Listed here are 10 crystals that contain nitrogen together with their density, volume per atom and minimum optical phonon frequency. The values were computed with PET-MAD-S 1.6 in UPET.

| crystal | structure | density (g/cm³) | volume per atom (Å³) | min. optical phonon at Γ (cm⁻¹) |
|---|---|---|---|---|
| Y2Ga3N5 | Immm | 6.48 | 11.712 | -286.88 |
| Y3MgN | Pm-3m | 4.39 | 23.077 | 132.01 |
| TaMoN2 | C2/m | 12.15 | 10.422 | 92.87 |
| HfNbVN3 | Imm2 | 9.61 | 10.497 | -149.50 |
| Cu4BN2Cl | P4/mmm | 5.66 | 12.047 | 32.54 |
| Y6AlInN8 | C2/m | 6.01 | 13.590 | -126.17 |
| Al5In2BN8 | P3m1 | 4.55 | 11.114 | 49.20 |
| NbV3C2N2 | Pmm2 | 6.54 | 9.454 | 228.90 |
| TiTaNbN3 | Imm2 | 9.78 | 10.296 | -30.91 |
| Ga4PN3 | P-43m | 5.46 | 13.378 | 157.10 |

In general, the volume per atom is smaller where the density is higher. One departure from this concerns Y6AlInN8 and Al5In2BN8. Although the density of Y6AlInN8 is higher, at 6.01 g/cm³ against 4.55 g/cm³, its volume per atom is larger, at 13.590 Å³ against 11.114 Å³.

That Y6AlInN8 is denser than Al5In2BN8, while having the larger volume per atom, is explained by the masses of its atoms. They average 49 u, compared with 30 u in Al5In2BN8, and this outweighs the difference in volume. Another exception is found for TaMoN2 and NbV3C2N2. Although TaMoN2 has the higher density (12.15 g/cm³, against 6.54 g/cm³ for NbV3C2N2), its volume per atom of 10.422 Å³ is larger than that of NbV3C2N2, which is 9.454 Å³. Density is the mean atomic mass divided by the volume per atom. For TaMoN2 the volume per atom is larger than for NbV3C2N2, yet its mean atomic mass is 76 u against 37 u. The heavier atoms are therefore why TaMoN2 is the denser crystal. The density ranges from 4.39 g/cm³ for Y3MgN to 12.15 g/cm³ for TaMoN2. In the phonon data tabulated below, imaginary frequencies appear with a negative sign. A structure with such a frequency is not stable in this form.